### The lattice parameter c and mean nearest-neighbour distance of crystals of the WC type from calculation

Using GPAW and r2SCAN+D3(BJ), we determined the lattice parameter c and mean nearest-neighbour distance of 11 crystals of the WC type. The table summarizes these results.

| crystal | c (Å) | mean nearest-neighbour distance (Å) |
|---|---|---|
| BN | 2.2156 | 1.8028 |
| AlN | 2.5561 | 2.0651 |
| SiC | 2.5496 | 2.0783 |
| GeC | 2.7388 | 2.2234 |
| AlP | 3.0147 | 2.5405 |
| CdS | 3.4175 | 2.7437 |
| AlAg | 4.3711 | 2.7597 |
| ZnAl | 4.5702 | 2.7638 |
| ZnHg | 4.1775 | 2.8108 |
| CdSe | 3.5343 | 2.8591 |
| ZnCd | 4.7247 | 2.9039 |

Crystals with a larger mean nearest-neighbour distance mostly showed a larger lattice parameter c as well. One deviation concerned CdSe and AlAg. Although CdSe had the larger mean nearest-neighbour distance, with 2.8591 Å against 2.7597 Å, its lattice parameter c (3.5343 Å) was smaller than that of AlAg (4.3711 Å). The lattice parameter c of CdS (3.4175 Å) and that of ZnAl (4.5702 Å) differed clearly, although their mean nearest-neighbour distance was nearly the same, at 2.7437 Å and 2.7638 Å.